## Results for crystals of space group P-3m1 that contain sulfur: formation energy and density of states near the Fermi level

The table lists the formation energy and density of states near the Fermi level of 12 crystals of space group P-3m1 that contain sulfur, calculated with rVV10 in VASP 6.6.1. Unlike the other columns, the mean atomic mass is taken from the formula, not from the calculations.

| crystal | formation energy (eV/atom) | mean atomic mass (u) | DOS within 0.2 eV of the Fermi level (states/eV per atom) |
|---|---|---|---|
| TiVS4 | −1.190 | 37.8 | 0.329 |
| ZrVS4 | −1.260 | 45.1 | 0.353 |
| MnGa2S4 | −0.729 | 46.1 | 0.182 |
| Ga2CuS4 | −0.593 | 47.3 | 0.393 |
| Ga2Ge2S5 | −0.498 | 49.4 | 0.081 |
| VSnS4 | −0.646 | 49.6 | 0.400 |
| HfVS4 | −1.275 | 59.6 | 0.326 |
| TaSn2S6 | −0.662 | 67.9 | 0.266 |
| WSn2S6 | −0.453 | 68.2 | 0.210 |
| ReSn2S6 | −0.371 | 68.4 | 0.275 |
| TaSnSe2S2 | −0.588 | 87.0 | 0.409 |
| WSnSe2S2 | −0.303 | 87.4 | 0.310 |

Of the crystals in the table, TaSnSe2S2 has the highest density of states near the Fermi level, 0.409 states/eV per atom, and Ga2Ge2S5 the lowest density of states near the Fermi level, 0.081 states/eV per atom. The density of states near the Fermi level does not follow the formation energy in any recognisable way within this table. For TiVS4 0.329 states/eV per atom, ZrVS4 0.353 states/eV per atom, HfVS4 0.326 states/eV per atom, the density of states near the Fermi level does not move steadily up or down as the changing element descends the group.